**Distance to the site's neighbours, density of states near the Fermi level and change in volume per atom for silicon-doped crystals**

The table below gives the distance to the site's neighbours, density of states near the Fermi level and change in volume per atom of 10 silicon-doped crystals, which I calculated with PBE in VASP.

```json
[
  {"crystal": "CaPd2Ge2", "crystal structure": "I4/mmm", "defect": "Si-doped, −1.5% biaxial strain in the (001) plane, cell of 25 atoms", "mean distance to neighbours (Å)": 2.436, "DOS within 0.4 eV of the Fermi level (states/eV per atom)": 0.53, "change in volume (%)": -0.6},
  {"crystal": "Ti3AlC2", "crystal structure": "P6_3/mmc", "defect": "Si-doped, cell of 48 atoms", "mean distance to neighbours (Å)": 2.328, "DOS within 0.4 eV of the Fermi level (states/eV per atom)": 0.35, "change in volume (%)": 2.2},
  {"crystal": "TiNb2C3", "crystal structure": "Immm", "defect": "Si-doped, cell of 30 atoms", "mean distance to neighbours (Å)": 2.413, "DOS within 0.4 eV of the Fermi level (states/eV per atom)": 0.34, "change in volume (%)": 3.4},
  {"crystal": "LaNiC2", "crystal structure": "Amm2", "defect": "Si-doped, cell of 32 atoms", "mean distance to neighbours (Å)": 1.763, "DOS within 0.4 eV of the Fermi level (states/eV per atom)": 0.43, "change in volume (%)": 3.8},
  {"crystal": "NiAsSe", "crystal structure": "P2_13", "defect": "Si-doped, cell of 24 atoms", "mean distance to neighbours (Å)": 2.393, "DOS within 0.4 eV of the Fermi level (states/eV per atom)": 0.48, "change in volume (%)": -0.9},
  {"crystal": "Ge7C", "crystal structure": "P-43m", "defect": "Si-doped, cell of 32 atoms", "mean distance to neighbours (Å)": 2.491, "DOS within 0.4 eV of the Fermi level (states/eV per atom)": 0.08, "change in volume (%)": 3.0},
  {"crystal": "MoP2", "crystal structure": "Cmc2_1", "defect": "Si-doped, cell of 36 atoms", "mean distance to neighbours (Å)": 2.236, "DOS within 0.4 eV of the Fermi level (states/eV per atom)": 0.21, "change in volume (%)": 0.2},
  {"crystal": "TiTaAl4", "crystal structure": "Imma", "defect": "Si-doped, cell of 24 atoms", "mean distance to neighbours (Å)": 2.798, "DOS within 0.4 eV of the Fermi level (states/eV per atom)": 0.49, "change in volume (%)": -0.7},
  {"crystal": "Cr2Al", "crystal structure": "I4/mmm", "defect": "Si-doped, cell of 27 atoms", "mean distance to neighbours (Å)": 2.704, "DOS within 0.4 eV of the Fermi level (states/eV per atom)": 0.79, "change in volume (%)": -1.1},
  {"crystal": "AlNi", "crystal structure": "CsCl type", "defect": "Si-doped, cell of 32 atoms", "mean distance to neighbours (Å)": 2.438, "DOS within 0.4 eV of the Fermi level (states/eV per atom)": 0.42, "change in volume (%)": -0.6}
]
```

The density of states near the Fermi level ranges from 0.08 states/eV per atom for Si-doped Ge7C to 0.79 states/eV per atom for Si-doped Cr2Al. Crystals with a larger change in volume per atom mostly have a lower density of states near the Fermi level. Si-doped LaNiC2 and Si-doped MoP2 go against this: Si-doped LaNiC2 has the larger change in volume per atom of the two (3.8 % against 0.2 %), yet its density of states near the Fermi level is higher (0.43 states/eV per atom against 0.21 states/eV per atom). Averaged over the 4 crystals that contain carbon, the density of states near the Fermi level is 0.30 states/eV per atom. For the rest it is 0.49 states/eV per atom.